**Sulfur-doped crystals and their calculated change in volume per atom, maximum gap near the Fermi level and distance to the site's neighbours**

This table gathers calculated values of the change in volume per atom, maximum gap near the Fermi level and distance to the site's neighbours for 8 sulfur-doped crystals. All of them come from r2SCAN+D3(BJ)-ATM calculations run in the unnamed plane-wave code.

| crystal | crystal structure | defect | change in volume (%) | max. gap near the Fermi level (eV) | mean distance to neighbours (Å) |
|---|---|---|---|---|---|
| Sr3V2O8 | R-3m | S-doped, cell of 52 atoms | 2.72 | 3.4 | 2.14 |
| NbAlO4 | C2/m | S-doped, cell of 48 atoms | 2.46 | 3.2 | 2.20 |
| Ca2Ta2O7 | Fd-3m | S-doped, cell of 44 atoms | 2.66 | 2.2 | 2.33 |
| Sr3Al2O6 | I4/mmm | S-doped, cell of 44 atoms | 3.74 | 2.0 | 2.21 |
| ZnCdSe2 | P3m1 | S-doped, cell of 36 atoms | −0.76 | 1.3 | 2.44 |
| Bi2Se3 | R-3m | S-doped, cell of 35 atoms | −0.50 | 0.7 | 3.02 |
| Sb2Te2Se | R-3m | S-doped, cell of 35 atoms | −1.04 | 0.3 | 2.67 |
| GaSb | zinc blende | S-doped, cell of 32 atoms | −0.78 | 0.2 | 2.51 |

In general, a larger change in volume per atom goes along with a larger maximum gap near the Fermi level in these crystals, with some exceptions. A counterexample appears with S-doped Sr3Al2O6 and S-doped NbAlO4: with 3.74 % against 2.46 %, S-doped Sr3Al2O6 has the larger change in volume per atom, and still its maximum gap near the Fermi level is smaller, at 2.0 eV compared with 3.2 eV. The largest change in volume per atom in this set belongs to S-doped Sr3Al2O6 (3.74 %), and the smallest change in volume per atom belongs to S-doped Sb2Te2Se (−1.04 %).